**Change in volume per atom, substitution energy and gap between filled and empty levels of tungsten-doped crystals**

All values of change in volume per atom, substitution energy and gap between filled and empty levels in this table come from rev-vdW-DF2 calculations performed with VASP 6.6.1 on 8 tungsten-doped crystals.

\begin{tabular}{lrrrrr}
\hline
crystal & crystal structure & defect & change in volume (\%) & substitution energy (eV) & gap between filled and empty levels (eV) \\
\hline
MoSe2 & P6\_3/mmc & W-doped, cell of 24 atoms & 0.10 & 0.379 & 0.819 \\
MoTeSe & P-6m2 & W-doped, cell of 24 atoms & 0.12 & 0.385 & 0.607 \\
SnSe2 & CdI2 type & W-doped, cell of 27 atoms & -1.70 & 0.640 & 0.000 \\
Mo4Te7Se & P3m1 & W-doped, cell of 36 atoms & 0.01 & 0.601 & 0.456 \\
MoO3 & P2\_1/m & W-doped, cell of 32 atoms & -0.11 & -0.498 & 1.662 \\
Mo4Se7S & P3m1 & W-doped, cell of 36 atoms & 0.06 & 0.379 & 0.654 \\
MoTe2 & P6\_3/mmc & W-doped, +2\% biaxial strain in the (0001) plane, cell of 24 atoms & 0.05 & 0.598 & 0.627 \\
ZrSe2 & CdI2 type & W-doped, cell of 27 atoms & -3.10 & 3.886 & 0.000 \\
\hline
\end{tabular}

There is a general tendency for the gap between filled and empty levels to be smaller where the substitution energy is higher. An exception is W-doped MoTe2: its substitution energy (0.598 eV) is higher than that of W-doped MoTeSe (0.385 eV), yet its gap between filled and empty levels, 0.627 eV, is larger than that of W-doped MoTeSe (0.607 eV). In these calculations the defects carry no charge, and the energies are referenced to the pure elements, with which atoms are exchanged.